### Band gaps in a set of crystals that contain magnesium

For 16 crystals that contain magnesium we calculated the band gaps with HSE06@PBE, using GPAW 26.7.0, and the results are collected in the following table. The calculations start from structures that had already been relaxed with PBEsol. The column with the mean atomic mass needs no calculation, since the formula fixes it.

```
crystal    structure  band gap (eV)  mean atomic mass (u)
MgHgTeSe         R3m            1.0                107.87
MgPb4SeS4         Cm            0.9                106.03
MgCdHgSe3       P3m1            1.1                 95.70
Mg3Te2Se        P3m1            2.7                 67.85
Mg3Sb2          C2/m            0.5                 63.29
Mg3Te2S         P3m1            2.5                 60.03
Mg3SbAs         P2/c            1.0                 53.92
Mg2HgO3        P-3m1            2.0                 49.53
LaMg2TaO6        R-3            6.2                 46.45
MgZnRh4O8      F-43m            2.6                 44.95
Mg2ZnCdS4       P4mm            1.6                 44.33
Mg2ZnCdO4       R-3m            3.5                 36.30
MgCdAs2O7         C2            4.1                 36.23
SrMgO2        P4/mmm            3.5                 35.98
Sr2MgSO6       Fm-3m            4.2                 32.76
MgF2        P4_2/mnm            9.3                 20.77
```

As a rule of thumb for this table, the band gap is smaller in crystals whose mean atomic mass is higher. Not every pair fits. Mg3Te2Se has a mean atomic mass of 67.85 u and Mg2ZnCdS4 one of 44.33 u, so the mean atomic mass of Mg3Te2Se is higher, but the band gap of Mg3Te2Se is larger: 2.7 eV, compared with 1.6 eV for Mg2ZnCdS4. The largest band gap belongs to MgF2 (9.3 eV). The smallest band gap belongs to Mg3Sb2 (0.5 eV).